Computed density of states near the Fermi level, distance to the site's neighbours and change in volume per atom across point defects in crystals that contain carbon

For 11 point defects in crystals that contain carbon, we calculated the density of states near the Fermi level, distance to the site's neighbours and change in volume per atom using LDA as implemented in CP2K 2026.2, and the results are collected here.

| crystal | crystal structure | defect | DOS within 0.4 eV of the Fermi level (states/eV per atom) | mean distance to neighbours (Å) | change in volume (%) |
|---|---|---|---|---|---|
| Ti2C | Fd-3m | 25% B | 0.6 | 2.13 | 2.061 |
| VInC2 | P3m1 | 25% N | 0.5 | 1.86 | −1.754 |
| VSiC2 | P3m1 | 25% Bi | 0.3 | 2.42 | 13.154 |
| Si7Ge3C4 | R3m | 8.33% P | 0.2 | 2.27 | 3.986 |
| Si3Ge2C | I-4m2 | 25% Sb | 0.2 | 2.50 | 4.358 |
| Si4C | I-4m2 | 6.25% Sb | 0.1 | 2.47 | 2.919 |
| Si3C | P-4m2 | 8.33% P, +1.2% biaxial strain in the (001) plane | 0.1 | 2.28 | −1.409 |
| Si7Ge4SnC4 | P3m1 | 14.3% Ga | 0.1 | 2.07 | 1.793 |
| Si5C | P-6m2 | 3.33% B | 0.1 | 1.66 | −3.024 |
| Si3GeC2 | Imm2 | 10% B | 0.1 | 1.95 | 1.628 |
| B13C2 | R-3m | 7.69% N | 0.1 | 1.79 | −4.393 |

Crystals with a larger change in volume per atom tend to have a larger distance to the site's neighbours as well. For Ti2C with 25% B and Si3C with 8.33% P the pattern is reversed: Ti2C with 25% B leads in change in volume per atom (2.061 % against −1.409 %), yet its distance to the site's neighbours is smaller (2.13 Å against 2.28 Å). The distance to the site's neighbours ranges from 1.66 Å for Si5C with 3.33% B to 2.50 Å for Si3Ge2C with 25% Sb.